For this exercise we take 12 crystals of two elements and tabulate their formation energy, density of states near the Fermi level and Fermi velocity. Every value was calculated with r2SCAN+D3(BJ), using VASP 6.6.1.

```
crystal    structure  formation energy (eV/atom)  DOS within 0.2 eV of the Fermi level (states/eV per atom)  mean Fermi velocity (×10⁵ m/s)
GaTe       NiAs type                     -0.2210                                                       0.25                            10.1
GeC        rock salt                      1.2003                                                       0.39                             7.1
GeC        NiAs type                      1.3383                                                       0.22                             6.8
MoN        rock salt                     -0.1692                                                       0.83                             6.2
CuSe     zinc blende                     -0.1580                                                       0.78                             5.5
WAs2          I4/mmm                      0.2561                                                       0.68                             5.3
CuS      zinc blende                     -0.3052                                                       0.78                             5.2
Ca2N            R-3m                     -0.9509                                                       0.27                             5.1
CuSe        wurtzite                     -0.1433                                                       0.72                             5.0
TiSe2           R-3m                     -1.2968                                                       0.21                             3.5
TiSe2      CdI2 type                     -1.3076                                                       0.23                             3.2
VTe2       CdI2 type                     -0.4232                                                       0.74                             2.4
```

The highest formation energy in the table belongs to GeC (NiAs type), at 1.3383 eV/atom, and the lowest to TiSe2 (CdI2 type), at -1.3076 eV/atom. As a general tendency, where the formation energy is higher, the Fermi velocity is higher too.

Compare WAs2 with GaTe. The formation energy of WAs2 is higher (0.2561 eV/atom against -0.2210 eV/atom), while its Fermi velocity is lower (5.3 ×10⁵ m/s against 10.1 ×10⁵ m/s). Of the crystals listed, 4 contain selenium. Their mean formation energy is -0.7264 eV/atom, against 0.0906 eV/atom for the others.